**Band gaps computed for crystals of space group P-62m**

VASP was used to calculate the band gaps of 8 crystals of space group P-62m with r2SCAN+rVV10, and the results were entered in the table. Before these calculations, all structures had been relaxed using PBEsol. Mean atomic masses were taken from the composition given by each formula and were not part of the calculated results.

```
crystal  mean atomic mass (u)  band gap (eV)
RuWSi                   104.3            0.0
Hf3P2S3                  86.7            0.0
LaZnNi                   87.7            0.0
CsO                      74.5            2.2
RbO                      50.7            2.5
NaO                      19.5            2.5
LiO                      11.5            2.6
KO                       27.5            2.7
```

A higher mean atomic mass mostly went together with a smaller band gap. Compared with NaO, KO had a higher mean atomic mass, 27.5 u against 19.5 u, but a larger band gap, 2.7 eV against 2.5 eV, contrary to the tendency.